Here we compare 6 point defects in crystals that contain molybdenum by their density of states near the Fermi level and substitution energy. All values come from calculations with PBE+D3(BJ) in GPAW 26.7.0.

| crystal | crystal structure | defect | DOS within 0.4 eV of the Fermi level (states/eV per atom) | substitution energy (eV) |
|---|---|---|---|---|
| VMoS4 | P-6m2 | P-doped, cell of 24 atoms | 0.40 | 1.8 |
| NbMoS4 | P-6m2 | Sb-doped, +3% biaxial strain in the (0001) plane, cell of 24 atoms | 0.24 | 4.2 |
| TiMoTe2S2 | P3m1 | Ga-doped, cell of 24 atoms | 0.32 | 2.3 |
| TaMoTe2S2 | P-6m2 | V-doped, cell of 24 atoms | 0.52 | 0.1 |
| Ti2WMoS8 | P3m1 | As-doped, cell of 36 atoms | 0.33 | 2.1 |
| ReW2MoS8 | Pmm2 | Nb-doped, cell of 24 atoms | 0.13 | −2.2 |

The lowest density of states near the Fermi level belongs to Nb-doped ReW2MoS8 (0.13 states/eV per atom), the highest density of states near the Fermi level to V-doped TaMoTe2S2 (0.52 states/eV per atom). Knowing the density of states near the Fermi level of a crystal in this table tells us little about its substitution energy. Neutral defects are considered throughout, and the energies use the pure elements as the reservoir for exchanged atoms.